Below you will find Debye temperature and volume per atom of 13 crystals that contain oxygen. The numbers come from MACE-MPA-0 calculations run in MACE 0.3.16.

```
crystal    structure  elastic Debye temperature (K)  volume per atom (Å³)
KHf2AlO6        Amm2                            292                18.389
LaYCO            R3m                            429                17.153
YNbCd2O6          Cc                            200                15.363
YInCu2O4        C2/m                            329                15.187
HfO2        I4_1/amd                            327                14.246
ScIn3O6           Cm                            353                13.373
Al2Ga2CO4         Cc                            506                13.229
NaLiTa2O6       Pmm2                            473                12.745
Hf2TiNbO8        P-1                            497                12.180
BaSrGe2O6      Fm-3m                            598                12.039
Mg2HfSiO6         Cc                            462                11.636
TeSO6            R-3                            739                 9.875
Li4ZrTiO6         C2                            677                 9.699
```

The Debye temperature is highest for TeSO6, at 739 K, and lowest for YNbCd2O6, at 200 K. Sorting by volume per atom mostly sorts by Debye temperature in reverse: crystals with a larger volume per atom generally show a lower Debye temperature.

Compare LaYCO with HfO2: LaYCO has the larger volume per atom, 17.153 Å³ against 14.246 Å³, and still its Debye temperature is higher, 429 K against 327 K. Another exception is Al2Ga2CO4 compared with Mg2HfSiO6. Al2Ga2CO4 has the larger volume per atom (13.229 Å³ against 11.636 Å³), yet its Debye temperature of 506 K is higher than the 462 K of Mg2HfSiO6. Crystals that contain yttrium (3 of them) average 319 K in Debye temperature, compared with 492 K for the remainder.